For 11 films with (10-10) faces, the density of states near the Fermi level and surface energy were computed with r2SCAN+rVV10 using the unnamed plane-wave code, and the results are given in the table.

```
crystal          crystal structure    film  DOS within 0.2 eV of the Fermi level (states/eV per atom)  surface energy (J/m²)
CoRe3(10-10)              P6_3/mmc   4.6 Å                                                      0.974                  3.823
NbN(10-10)               NiAs type  12.9 Å                                                      0.371                  2.836
Ti3Al2Mo(10-10)              P-3m1  11.6 Å                                                      0.647                  2.632
Ni2Cu7(10-10)                P-31m  15.0 Å                                                      0.536                  2.429
Nb2Al3Cu(10-10)           P6_3/mmc   4.4 Å                                                      0.811                  2.406
AlNi(10-10)                   R-3m   3.9 Å                                                      0.600                  1.972
MgGa3Ni4(10-10)               R-3m   5.9 Å                                                      0.586                  1.907
MgSc2N(10-10)             P6_3/mmc  11.1 Å                                                      0.828                  1.612
Cu3Ge(10-10)              P6_3/mmc  13.6 Å                                                      0.327                  1.380
Y(10-10)                       hcp  18.7 Å                                                      1.772                  1.141
CoS(10-10)               NiAs type  11.4 Å                                                      0.703                  0.972
```

The highest surface energy belongs to CoRe3(10-10) (3.823 J/m²), the lowest to CoS(10-10) (0.972 J/m²). Knowing the surface energy of a crystal in this table gives little indication of its density of states near the Fermi level.